## Computed density and mean nearest-neighbour distance for crystals of four elements

This memo covers 15 crystals of four elements. Their density and mean nearest-neighbour distance come from rev-vdW-DF2 calculations run in CP2K 2026.2 and are given in the table that follows. The mean atomic mass is listed for reference only. It is taken from the formula and was not calculated.

\begin{tabular}{lrrrr}
\hline
crystal & structure & density (g/cm³) & mean atomic mass (u) & mean nearest-neighbour distance (Å) \\
\hline
Li5PS4Cl2 & Amm2 & 2.0 & 22 & 2.234 \\
Al2GaAs2P & Imm2 & 3.7 & 51 & 2.416 \\
BaAlSiH & P3m1 & 3.8 & 48 & 2.148 \\
GaInAsP & Pmm2 & 4.8 & 73 & 2.487 \\
SrBiS2F & P4/nmm & 5.4 & 76 & 2.595 \\
Ti2W2SeS7 & Cm & 5.6 & 64 & 2.423 \\
Si4Ge3Pb2C3 & P3m1 & 5.9 & 65 & 2.166 \\
InGe2SbTe5 & R3m & 6.0 & 113 & 2.956 \\
HfSi3SnC3 & P3m1 & 6.0 & 52 & 2.054 \\
NbPtSe2S2 & C2/m & 6.5 & 85 & 2.495 \\
WSnSe2S2 & P-6m2 & 6.7 & 87 & 2.656 \\
TaMoSe2S2 & P3m1 & 6.9 & 83 & 2.502 \\
NbWTe2S2 & P3m1 & 7.2 & 99 & 2.573 \\
Ta2PBrN2 & Pc & 7.3 & 83 & 2.214 \\
Hf4ZnAl6Ag & C2/m & 8.4 & 87 & 2.762 \\
\hline
\end{tabular}

The highest density in the table belongs to Hf4ZnAl6Ag, and the lowest density belongs to Li5PS4Cl2. The table shows a positive tendency between density and mean atomic mass. A higher density mostly comes with a higher mean atomic mass.

Ta2PBrN2 and InGe2SbTe5 go against this tendency. The density of Ta2PBrN2 (7.3 g/cm³) is higher than that of InGe2SbTe5 (6.0 g/cm³), yet its mean atomic mass (83 u) is lower than the mean atomic mass of InGe2SbTe5 (113 u). Why is InGe2SbTe5 less dense than Ta2PBrN2 when its atoms are heavier? They are spread out more, at 31.48 Å³ per atom compared with 18.97 Å³, and with density being mean atomic mass over volume per atom, the volume difference wins. HfSi3SnC3 and SrBiS2F are a further exception. The density is higher for HfSi3SnC3 (6.0 g/cm³) than for SrBiS2F (5.4 g/cm³), but the mean atomic mass does not follow, since 52 u for HfSi3SnC3 is lower than 76 u for SrBiS2F. Density equals mean atomic mass divided by volume per atom. The atoms of SrBiS2F are heavier than those of HfSi3SnC3, but they occupy 23.36 Å³ each against 14.33 Å³. The larger volume is enough to make SrBiS2F the less dense crystal. Group the rows into the 4 crystals that contain phosphorus and the rest. The first group has a mean density of 4.5 g/cm³, the second a mean of 6.2 g/cm³. Although the density of Si4Ge3Pb2C3 (5.9 g/cm³) almost matches that of InGe2SbTe5 (6.0 g/cm³), the mean atomic mass does not: 65 u against 113 u.